**Surface energy and mean nearest-neighbour distance across films with (110) faces**

For 10 films with (110) faces I calculated the surface energy and mean nearest-neighbour distance with PET-OMAD-S, using UPET. The results are in the table below.

```
crystal       crystal structure    film  surface energy (J/m²)  mean nearest-neighbour distance (Å)
CuPN2(110)                I-42d   4.6 Å                   1.61                                 1.67
LiZnN(110)         half-Heusler   6.9 Å                   1.06                                 1.98
BaLi4N2(110)           I4_1/amd   5.4 Å                   0.91                                 1.98
AlW2Si3(110)               P4mm   6.9 Å                   2.39                                 2.56
AlInCu(110)        half-Heusler  10.8 Å                   1.03                                 2.58
CuAu3(110)               P4/mmm   4.1 Å                   1.33                                 2.65
AlAu2(110)               I4/mmm   9.4 Å                   0.78                                 2.73
NaAuPb(110)                Fmmm   4.9 Å                   0.49                                 2.81
Mg2Sn(110)         antifluorite  14.3 Å                   0.65                                 2.89
RbBr(110)             CsCl type   8.6 Å                   0.16                                 3.49
```

Surface energy ranges from 0.16 J/m² for RbBr(110) up to 2.39 J/m² for AlW2Si3(110). Where the surface energy is higher, the mean nearest-neighbour distance is usually smaller. One exception is CuAu3(110): its surface energy is higher than that of BaLi4N2(110) (1.33 J/m² against 0.91 J/m²), yet its mean nearest-neighbour distance is larger (2.65 Å against 1.98 Å).